This entry collects the band gaps of 13 crystals of space group P3m1. The values are results of B3LYP calculations performed with PySCF. The crystal structures had previously been relaxed with PBE, and these calculations were made on the relaxed structures. The column of mean atomic mass is derived from the chemical formulae rather than from the calculations.

```
crystal   band gap (eV)  mean atomic mass (u)
HgGeAsN            0.00                  90.5
AlBN2              5.90                  16.5
Cd3SeS2            1.81                  80.1
GaAlN2             4.26                  31.2
AlB2SbP2           1.79                  38.7
GaInSbAs           0.53                  95.3
ScAlN2             4.81                  25.0
Zn3SeS2            2.71                  56.5
Ga3AsP2            2.03                  57.7
HgSnAsN            0.00                 102.1
HgSiAsN            0.77                  79.4
Al2AsP             3.14                  40.0
Ga2AsP             1.72                  61.3
```

Crystals with a higher mean atomic mass tend, on the whole, to have a smaller band gap. Compare Cd3SeS2 and Ga2AsP: the mean atomic mass is higher for Cd3SeS2 (80.1 u against 61.3 u), whereas the band gap of Cd3SeS2 is larger (1.81 eV against 1.72 eV). This does not follow the tendency.